# Calculated electron affinity, ionisation energy and minimum direct gap for films that contain aluminium

Below are the electron affinity, ionisation energy and minimum direct gap of 11 films that contain aluminium, each calculated with r2SCAN+D4 using the unnamed code.

| crystal | crystal structure | film | electron affinity (eV) | ionisation energy (eV) | minimum direct gap (eV) |
|---|---|---|---|---|---|
| AlGaIn2P4(010) | Cm | 10.0 Å | 4.2 | 5.58 | 1.73 |
| GaAlAs2(11-20) | P3m1 | 12.0 Å | 3.9 | 5.46 | 1.81 |
| AlGaAsP(010) | Cm | 11.8 Å | 4.2 | 5.57 | 1.89 |
| GaAlP2(11-20) | P3m1 | 11.7 Å | 3.9 | 5.80 | 2.09 |
| AlP(10-10) | wurtzite | 10.0 Å | 3.7 | 5.92 | 2.34 |
| Al2Ga2SiO8(001) | C2/m | 22.4 Å | 4.4 | 6.83 | 2.46 |
| Al2BN3(100) | Cmc2_1 | 8.9 Å | 1.8 | 4.99 | 3.21 |
| AlN(11-20) | wurtzite | 9.4 Å | 2.4 | 6.01 | 3.60 |
| Sr3Al2O6(101) | I4/mmm | 7.4 Å | 1.8 | 4.75 | 3.62 |
| Li3Al2GaO6(010) | C2/m | 12.8 Å | 2.1 | 6.22 | 4.16 |
| LaAlO3(11-20) | R-3c | 10.7 Å | 2.2 | 6.45 | 4.28 |

Crystals with a larger minimum direct gap mostly have a smaller electron affinity, though not in every case. I note an exception in Al2Ga2SiO8(001) and GaAlAs2(11-20). The minimum direct gap is 2.46 eV for Al2Ga2SiO8(001) and 1.81 eV for GaAlAs2(11-20), and the electron affinity is 4.4 eV and 3.9 eV, so the electron affinity of Al2Ga2SiO8(001) is larger. Mean electron affinity: 3.8 eV for the 6 crystals that contain gallium, 2.4 eV for all others.